# Density, mean nearest-neighbour distance and effective hole mass for crystals of space group Cm

Calculated values of density, mean nearest-neighbour distance and effective hole mass follow for 15 crystals of space group Cm. Method: r2SCAN. Program: the unnamed code. Unlike the other columns, mean atomic mass follows from the formula alone.

| crystal | density (g/cm³) | mean nearest-neighbour distance (Å) | hole mass (mₑ) | mean atomic mass (u) |
|---|---|---|---|---|
| Al2B3P2N3 | 3.1 | 1.713 | 0.43 | 19.04 |
| GaAl3N4 | 4.0 | 1.894 | 0.68 | 25.84 |
| MgZnCdO3 | 5.3 | 2.004 | 0.81 | 41.68 |
| Y2ScGa2InN6 | 6.3 | 2.164 | 0.62 | 46.76 |
| Sc2GaIn2N5 | 6.6 | 2.209 | 0.49 | 45.93 |
| CdCu2SiSeS3 | 4.6 | 2.253 | 0.54 | 55.34 |
| Zn3Cd2Se2S3 | 4.9 | 2.396 | 0.33 | 67.51 |
| GaCd2AgSeS3 | 4.9 | 2.400 | 0.46 | 72.20 |
| Si3Ge11 | 4.7 | 2.416 | 0.11 | 63.08 |
| SiGe11 | 5.1 | 2.437 | 0.07 | 68.92 |
| Al3Ga2InAs5P | 4.4 | 2.441 | 0.26 | 61.73 |
| AlIn3AsP3 | 4.5 | 2.456 | 0.21 | 67.41 |
| ZnHgSe2 | 6.8 | 2.512 | 0.14 | 105.98 |
| GaSb4As5 | 4.8 | 2.526 | 0.40 | 93.14 |
| CdAg2SnTe3S | 5.7 | 2.617 | 0.20 | 107.71 |

The smallest effective hole mass is that of SiGe11, 0.07 mₑ. The largest is that of MgZnCdO3, 0.81 mₑ. Crystals with a larger mean nearest-neighbour distance mostly have a smaller effective hole mass. GaSb4As5 and Si3Ge11 are an exception. The mean nearest-neighbour distance of GaSb4As5, 2.526 Å, exceeds that of Si3Ge11, 2.416 Å, yet the effective hole mass of GaSb4As5 is larger: 0.40 mₑ against 0.11 mₑ. For GaCd2AgSeS3 and Si3Ge11 the mean nearest-neighbour distance is nearly equal, 2.400 Å against 2.416 Å, whilst the effective hole mass is 0.46 mₑ against 0.11 mₑ.